## Distance to the site's neighbours, maximum atomic spin moment and change in volume per atom of selenium-doped crystals that contain iodine

The table below covers 6 selenium-doped crystals that contain iodine and gives the distance to the site's neighbours, maximum atomic spin moment and change in volume per atom of each. PBE calculations in VASP supply every value.

| crystal | crystal structure | defect | mean distance to neighbours (Å) | max. spin moment of an atom (μB) | change in volume (%) |
|---|---|---|---|---|---|
| LiI | NiAs type | Se-doped, cell of 48 atoms | 2.706 | 0.283 | −1.1 |
| Na3ICl2 | P-3m1 | Se-doped, +2.4% biaxial strain in the (0001) plane, cell of 24 atoms | 3.088 | 0.448 | −0.3 |
| CsRb3ICl3 | Pm-3m | Se-doped, cell of 32 atoms | 3.434 | 0.486 | −1.4 |
| K4I3Cl | Pm-3m | Se-doped, cell of 32 atoms | 3.664 | 0.490 | 0.7 |
| PbICl | Pnma | Se-doped, cell of 24 atoms | 3.006 | 0.319 | −1.3 |
| KI | rock salt | Se-doped, cell of 32 atoms | 3.510 | 0.479 | −0.8 |

As a rule, though not without exceptions, the distance to the site's neighbours is larger where the maximum atomic spin moment is larger. Compare Se-doped CsRb3ICl3 with Se-doped KI: Se-doped CsRb3ICl3 has a larger maximum atomic spin moment (0.486 μB against 0.479 μB), and still its distance to the site's neighbours is smaller (3.434 Å against 3.510 Å). Se-doped LiI shows the smallest maximum atomic spin moment (0.283 μB), while Se-doped K4I3Cl shows the largest (0.490 μB).